Formation energy, mean nearest-neighbour distance and maximum atomic spin moment for a set of crystals that contain sulfur

Using VASP with rev-vdW-DF2, we calculated the formation energy, mean nearest-neighbour distance and maximum atomic spin moment of 9 crystals that contain sulfur. Here are the numbers. We list the mean atomic mass for reference. It is taken from the formula rather than computed.

| crystal | structure | formation energy (eV/atom) | mean nearest-neighbour distance (Å) | max. spin moment of an atom (μB) | mean atomic mass (u) |
|---|---|---|---|---|---|
| Ni2SCl2O | Pmm2 | -0.61 | 2.14 | 0.351 | 39.4 |
| FeS | P-62c | -0.45 | 2.22 | 0.664 | 44.0 |
| Mn2SeSO | P-6m2 | -0.85 | 2.24 | 3.698 | 47.4 |
| VWSeS3 | P3m1 | -0.90 | 2.41 | 0.668 | 68.3 |
| V2TeS3 | P3m1 | -0.83 | 2.41 | 0.753 | 54.3 |
| ZrTiVS6 | P3m1 | -1.35 | 2.45 | 1.075 | 42.5 |
| Ti2VSe4S2 | P3m1 | -1.10 | 2.47 | 1.015 | 58.5 |
| ReSnS4 | P3m1 | -0.33 | 2.49 | 0.772 | 72.2 |
| MnBi2Te2S2 | R3m | -0.29 | 2.82 | 4.210 | 113.2 |

For the maximum atomic spin moment, the range runs from 0.351 μB for Ni2SCl2O up to 4.210 μB for MnBi2Te2S2. There is a tendency for a larger mean nearest-neighbour distance to come with a larger maximum atomic spin moment, with some exceptions. For ReSnS4 against Mn2SeSO it works the other way: the larger mean nearest-neighbour distance belongs to ReSnS4 (2.49 Å against 2.24 Å), but the maximum atomic spin moment of ReSnS4 is smaller (0.772 μB against 3.698 μB). A good pair to compare is FeS and Mn2SeSO. Their mean nearest-neighbour distances are close, at 2.22 Å and 2.24 Å, while their maximum atomic spin moments are well apart, at 0.664 μB and 3.698 μB.

Whether all of these crystals can be made is not something these calculations show, and a few exist only on paper.